## Ionisation energy, band gap, surface energy and electron affinity across films that contain aluminium

What this table holds is the ionisation energy, band gap, surface energy and electron affinity of 9 films that contain aluminium. None of it is measured: every value comes from r2SCAN calculations run in VASP.

```
crystal,crystal structure,film,ionisation energy (eV),band gap (eV),surface energy (J/m²),electron affinity (eV)
ScAlN2(010),Pna2_1,10.3 Å,4.755,3.03,1.909,1.728
MgAl2C2(10-11),P-3m1,10.5 Å,3.656,1.89,1.619,1.768
ScAl3N4(11-20),P3m1,4.8 Å,4.875,2.33,2.051,2.544
Al2InSb3(100),Imm2,4.4 Å,5.255,1.64,0.477,3.613
Al2B3As5(100),C2,16.5 Å,4.806,1.10,1.564,3.701
Al2Ga3Sb4As(100),Imm2,4.3 Å,5.153,1.06,0.508,4.098
AlGa4Sb5(100),Imm2,6.6 Å,4.870,0.26,0.615,4.612
AlInSbP(11-20),R3m,6.5 Å,5.309,0.67,0.687,4.641
AlGaIn2P4(010),Cm,6.0 Å,5.631,0.90,0.872,4.735
```

Of all the crystals here, the ionisation energy is highest for AlGaIn2P4(010) (5.631 eV) and lowest for MgAl2C2(10-11) (3.656 eV). There is a tendency here: where the electron affinity is larger, the ionisation energy is usually higher too. The tendency does not hold for every pair. AlGa4Sb5(100) has the larger electron affinity (4.612 eV against 3.613 eV for Al2InSb3(100)), yet its ionisation energy of 4.870 eV is lower than that of Al2InSb3(100), at 5.255 eV.